The table below lists the volume per atom, lattice parameter b and formation energy of 14 crystals of space group Pm that contain lead, calculated with PBE in GPAW 26.7.0.

| crystal | volume per atom (Å³) | b (Å) | formation energy (eV/atom) |
|---|---|---|---|
| Si3Ge2PbC2 | 17.5 | 3.211 | 0.383 |
| Ni3PtSi2Pb2 | 16.5 | 3.528 | -0.230 |
| Ge2Pb5C | 28.8 | 3.564 | 0.479 |
| Si3Pb5C4 | 23.2 | 3.849 | 0.814 |
| NbSi2Ge4Pb | 22.3 | 3.867 | 0.200 |
| ZrSi2Ge4Pb | 22.9 | 3.966 | 0.066 |
| Zn2PbSb | 23.1 | 4.159 | 0.113 |
| Cd2Pb2Se3S | 25.9 | 4.185 | -0.513 |
| Si5Sn2Pb | 26.3 | 4.200 | 0.193 |
| Zn2PbBi | 24.3 | 4.234 | 0.101 |
| Ge6SnPb | 27.7 | 4.265 | 0.109 |
| Hg2Pb2Se3S | 30.1 | 4.334 | -0.344 |
| GeSn2Pb | 34.7 | 4.587 | 0.130 |
| Cs4Sn3PbI12 | 47.6 | 4.836 | -1.117 |

The lattice parameter b and the volume per atom broadly move together: crystals with a larger lattice parameter b mostly show a larger volume per atom. The tendency does not hold for Zn2PbSb and Ge2Pb5C. The lattice parameter b is 4.159 Å for Zn2PbSb and 3.564 Å for Ge2Pb5C, while the volume per atom is 23.1 Å³ and 28.8 Å³ respectively, so the volume per atom of Zn2PbSb is smaller.

Of the crystals listed, Cs4Sn3PbI12 has the largest lattice parameter b (4.836 Å) and Si3Ge2PbC2 the smallest (3.211 Å). The mean lattice parameter b is 3.541 Å among the 3 crystals that contain carbon and 4.196 Å among the rest.